Crystals that contain gold: maximum atomic spin moment and mean nearest-neighbour distance

This table holds maximum atomic spin moment and mean nearest-neighbour distance for 9 crystals that contain gold. The calculations used PBE as implemented in the unnamed code. Mean atomic masses come from the formulas, not from the calculations.

| crystal | structure | mean atomic mass (u) | max. spin moment of an atom (μB) | mean nearest-neighbour distance (Å) |
|---|---|---|---|---|
| NdAl4AuGe2 | R-3m | 74.30 | 3.4 | 2.66 |
| FeAuSeO | P4/nmm | 86.95 | 3.2 | 2.39 |
| FeAuSO | Cmme | 75.22 | 3.3 | 2.35 |
| Cr2GaAuO4 | C2/m | 54.34 | 2.3 | 2.02 |
| MgCoAu | Amm2 | 93.40 | 1.7 | 2.61 |
| NiCuAuPt | Pmm2 | 128.57 | 0.6 | 2.65 |
| Cr2AuRuO4 | C2/m | 58.25 | 2.4 | 2.00 |
| TmAu | CsCl type | 182.95 | 1.3 | 3.13 |
| CoNi3Au2Sn2 | Fmmm | 108.30 | 0.7 | 2.70 |

In mean nearest-neighbour distance, Cr2AuRuO4 sits at the bottom with 2.00 Å. TmAu sits at the top with 3.13 Å. In most cases, the crystal with the larger mean nearest-neighbour distance also has the higher mean atomic mass. Compare NdAl4AuGe2 and FeAuSeO. NdAl4AuGe2 has a larger mean nearest-neighbour distance (2.66 Å, against 2.39 Å for FeAuSeO), but a lower mean atomic mass (74.30 u, against 86.95 u). With 2.66 Å and 2.65 Å, NdAl4AuGe2 and NiCuAuPt are nearly equal in mean nearest-neighbour distance. Their mean atomic mass is not: 74.30 u versus 128.57 u.